Ionisation energy, surface energy, electron affinity and minimum direct gap in a set of films that contain phosphorus

The table below lists the ionisation energy, surface energy, electron affinity and minimum direct gap of 9 films that contain phosphorus, as calculated with PBE in Quantum ESPRESSO 7.5.

| crystal | crystal structure | film | ionisation energy (eV) | surface energy (J/m²) | electron affinity (eV) | minimum direct gap (eV) |
|---|---|---|---|---|---|---|
| GaInAsP(100) | Pmn2_1 | 6.2 Å | 5.2 | 0.60 | 4.540 | 0.63 |
| Al2AsP(11-20) | P3m1 | 9.9 Å | 5.6 | 0.70 | 3.885 | 1.84 |
| GaInP2(11-20) | P3m1 | 6.1 Å | 5.5 | 0.57 | 4.392 | 1.41 |
| AlIn4As3P2(11-20) | R3m | 6.4 Å | 5.1 | 0.53 | 4.503 | 0.77 |
| K4BeAsP(11-20) | R3m | 8.5 Å | 2.7 | 0.32 | 2.503 | 0.22 |
| Ca2PI(11-20) | R-3m | 8.6 Å | 3.9 | 0.67 | 2.396 | 1.49 |
| Mg2PCl(11-20) | P3m1 | 4.0 Å | 5.1 | 0.46 | 3.287 | 2.20 |
| Mg3PN(100) | Pnma | 5.9 Å | 4.0 | 0.94 | 2.633 | 1.39 |
| Al4GaP5(11-20) | R3m | 5.8 Å | 5.6 | 0.92 | 5.102 | 0.52 |

- Among the crystals in the table, Al4GaP5(11-20) has the largest electron affinity, at 5.102 eV, while Ca2PI(11-20) has the smallest, at 2.396 eV.
- A higher ionisation energy is usually accompanied by a larger electron affinity in this table.
- An exception is Al2AsP(11-20) compared with GaInAsP(100). Its ionisation energy is higher: 5.6 eV versus 5.2 eV. Its electron affinity is smaller: 3.885 eV versus 4.540 eV.
- For the 3 crystals that contain gallium, the electron affinity averages 4.678 eV. The other crystals have a mean value of 3.201 eV.